This section records the change in volume per atom and distance to the site's neighbours calculated for 7 point defects in crystals that contain antimony. All values came from PET-OMat-S+D3(BJ) calculations carried out in UPET.

```
crystal,crystal structure,defect,change in volume (%),mean distance to neighbours (Å)
In2SbP,Pmm2,12.5% Te,0.56,2.895
Al2Ga4Sb5As,P3m1,"Sn-doped, cell of 48 atoms",0.07,2.597
BiSb3Te4Se2,P1,"Br-doped, cell of 30 atoms",1.85,3.070
Al2In2SbAs2P,Pm,12.5% Mg,-0.93,2.659
Sb2Se3,Pnma,12.5% Ti,-5.87,2.690
GaInSbP,Pmm2,12.5% Te,0.47,2.796
Al2SbAs,Cm,8.33% Ge,0.15,2.624
```

The change in volume per atom and the distance to the site's neighbours generally rose together: a larger change in volume per atom mostly went with a larger distance to the site's neighbours. Compared with Sb2Se3 with 12.5% Ti, Sn-doped Al2Ga4Sb5As had a larger change in volume per atom, 0.07 % against -5.87 %, and yet a smaller distance to the site's neighbours, 2.597 Å against 2.690 Å, contrary to the tendency. For the 3 crystals in the table that contain aluminium, the distance to the site's neighbours averaged 2.627 Å. The remaining crystals averaged 2.863 Å. The largest distance to the site's neighbours in the table was that of Br-doped BiSb3Te4Se2 (3.070 Å), and the smallest was that of Sn-doped Al2Ga4Sb5As (2.597 Å).